Below are the Young's modulus, mean nearest-neighbour distance and formation energy of 12 crystals that contain indium. They were calculated with Quantum ESPRESSO, using PBE. Mean atomic masses were taken from the formulas and did not come from the calculations.

| crystal | Young's modulus (GPa) | mean atomic mass (u) | mean nearest-neighbour distance (Å) | formation energy (eV/atom) |
|---|---|---|---|---|
| Sc2GaInN4 (Cmmm) | 288 | 41.31 | 2.2070 | -0.8112 |
| InW3 (Fm-3m) | 141 | 166.58 | 2.8140 | 0.6091 |
| YScInN3 (I4mm) | 248 | 48.45 | 2.2745 | -1.0600 |
| Al3InN4 (Cmmm) | 380 | 31.47 | 2.0827 | -0.6808 |
| GaInP2 (P-4m2) | 98 | 61.62 | 2.4515 | -0.3114 |
| GaIn2Sb3 (P3m1) | 52 | 110.77 | 2.7833 | -0.1163 |
| InBi (zinc blende) | 34 | 161.90 | 2.9693 | 0.0060 |
| GaInO3 (P6_3/mmc) | 191 | 46.51 | 2.0146 | -1.7002 |
| InBP2 (P-4m2) | 137 | 46.89 | 2.1896 | 0.0601 |
| InP (zinc blende) | 79 | 72.90 | 2.5812 | -0.2351 |
| Sr3In (Fm-3m) | 20 | 94.42 | 3.7511 | -0.1403 |
| YSc2InN4 (I4/mmm) | 279 | 43.71 | 2.3246 | -1.2397 |

The calculated Young's modulus was highest for Al3InN4 (380 GPa) and lowest for Sr3In (20 GPa). Crystals with a higher mean atomic mass mostly had a lower Young's modulus. One exception was InW3: its mean atomic mass was higher than that of InP (166.58 u against 72.90 u), yet its Young's modulus was higher (141 GPa against 79 GPa). Of the entries, 4 contain nitrogen. Their mean Young's modulus was 299 GPa, compared with 94 GPa for the others. Whether each of these crystals can actually be made was not shown by the calculations. Some of them exist only on paper.